## Computed formation energy, lattice parameter b and lattice parameter a for crystals of space group Immm that contain nitrogen

Calculations with PET-OMAD-S, run in UPET, provide the formation energy, lattice parameter b and lattice parameter a of the 10 crystals of space group Immm that contain nitrogen below. The calculations do not produce the mean atomic mass. The formula alone determines it.

\begin{tabular}{lrrrr}
\hline
crystal & mean atomic mass (u) & formation energy (eV/atom) & b (Å) & a (Å) \\
\hline
Hf3AlN2 & 98 & -0.965 & 5.15 & 3.18 \\
Y2Sc3N5 & 38 & -1.960 & 4.65 & 3.26 \\
YSc2N3 & 37 & -1.974 & 4.63 & 3.25 \\
Sc2InN3 & 41 & -1.303 & 4.54 & 3.21 \\
Sc2GaN3 & 34 & -1.411 & 4.46 & 3.10 \\
Sc2HfN3 & 52 & -2.132 & 4.46 & 3.16 \\
Sc2AlN3 & 26 & -1.763 & 4.42 & 3.05 \\
TaNb2CN2 & 68 & -1.033 & 4.38 & 3.12 \\
Sc2TiN3 & 30 & -2.061 & 4.37 & 3.08 \\
Al2InN3 & 35 & -0.714 & 4.33 & 3.00 \\
\hline
\end{tabular}

Of all entries, Hf3AlN2 has the largest lattice parameter b (5.15 Å) and Al2InN3 the smallest lattice parameter b (4.33 Å). A larger lattice parameter b generally goes along with a larger lattice parameter a in this table, although the trend is not strict. One exception involves Hf3AlN2 and YSc2N3. The lattice parameter b of Hf3AlN2 (5.15 Å) exceeds that of YSc2N3 (4.63 Å), while its lattice parameter a (3.18 Å) is smaller than that of YSc2N3 (3.25 Å). In the series Sc2AlN3 4.42 Å, Sc2GaN3 4.46 Å, Sc2InN3 4.54 Å, one element moves down its group of the periodic table, and the lattice parameter b rises at each step.